## Calculated defect formation energy and maximum shift of a host atom of hydrogen interstitials

This table contains defect formation energy and maximum shift of a host atom of 6 hydrogen interstitials. The values come from PET-OMat-S calculations run in UPET 0.3.1.

| crystal | crystal structure | defect | defect formation energy (eV) | max. shift of a host atom (Å) |
|---|---|---|---|---|
| Ti3Sb | Pm-3n | H interstitial, cell of 33 atoms | -0.7 | 0.049 |
| Al2Ni | CdI2 type | H interstitial, cell of 28 atoms | 0.4 | 0.070 |
| MnPt3 | Cu3Au type | H interstitial, cell of 33 atoms | 0.4 | 0.075 |
| BaTiSi3O9 | P-6c2 | H interstitial, cell of 29 atoms | 1.0 | 0.281 |
| Si2Ge | Imm2 | H interstitial, cell of 31 atoms | 1.3 | 0.488 |
| HfN | rock salt | H interstitial, cell of 33 atoms | 1.4 | 0.142 |

The highest defect formation energy in the table belongs to the H interstitial in HfN (1.4 eV), the lowest to the H interstitial in Ti3Sb (-0.7 eV). A larger maximum shift of a host atom mostly goes with a higher defect formation energy in this table. Compared with the H interstitial in HfN, the H interstitial in BaTiSi3O9 has a larger maximum shift of a host atom (0.281 Å against 0.142 Å) but a lower defect formation energy (1.0 eV against 1.4 eV), contrary to the tendency.

Each defect is neutral, and the reference for its energy is the pure elements with which atoms are exchanged.